**Minimum direct gaps for a set of crystals that contain magnesium**

For 12 crystals that contain magnesium, the minimum direct gaps below were calculated with HSEsol in VASP. The structures had been relaxed beforehand with a different method, r2SCAN. Only the mean atomic mass is taken from the formula. The calculations do not supply it.

| crystal | minimum direct gap (eV) | mean atomic mass (u) |
|---|---|---|
| Mg4SiGeO8 (P3m1) | 5.820 | 23.3 |
| MgV2O6 (C2/m) | 4.271 | 24.7 |
| MgZnO2 (I4_1/amd) | 4.768 | 30.4 |
| MgZnO2 (R-3m) | 4.005 | 30.4 |
| Mg2VInO6 (Cc) | 3.574 | 31.0 |
| Mg3Hf2O7 (Cmc2_1) | 6.136 | 45.2 |
| MgCd2S3 (Cmc2_1) | 2.741 | 57.6 |
| MgZnSe2 (R-3m) | 1.538 | 61.9 |
| MgPb2TeO6 (Fm-3m) | 4.130 | 66.2 |
| MgTe (rock salt) | 2.845 | 76.0 |
| Mg3Hg2Se5 (I-4m2) | 1.324 | 86.9 |
| MgAg2SnTe4 (I-42m) | 0.733 | 108.6 |

Of these, Mg3Hf2O7 has the largest minimum direct gap (6.136 eV) and MgAg2SnTe4 the smallest minimum direct gap (0.733 eV). Where the mean atomic mass is higher, the minimum direct gap tends to be smaller. Mg3Hf2O7 breaks this tendency: its mean atomic mass is higher than that of MgV2O6 (45.2 u against 24.7 u), yet its minimum direct gap is larger (6.136 eV against 4.271 eV). The mean minimum direct gap is 4.672 eV among the 7 crystals that contain oxygen and 1.836 eV among the rest.